**Table of densities of states near the Fermi level for crystals of space group Pnma**

I calculated the densities of states near the Fermi level of 8 crystals of space group Pnma with r2SCAN, using VASP, and collected the results in the table below. Before these calculations, the crystal structures were relaxed with LDA. The column with the mean atomic mass comes from the formulas, not from the calculations.

```
crystal  DOS within 0.2 eV of the Fermi level (states/eV per atom)  mean atomic mass (u)
TiSi                                                           0.3                    38
MnP                                                            1.0                    43
NiSi                                                           0.2                    43
CoSi                                                           0.5                    44
PdSi                                                           0.3                    67
LaSi                                                           0.8                    83
IrSi                                                           0.3                   110
PtGe                                                           0.2                   134
```

In this table I see no clear relation between the density of states near the Fermi level and the mean atomic mass.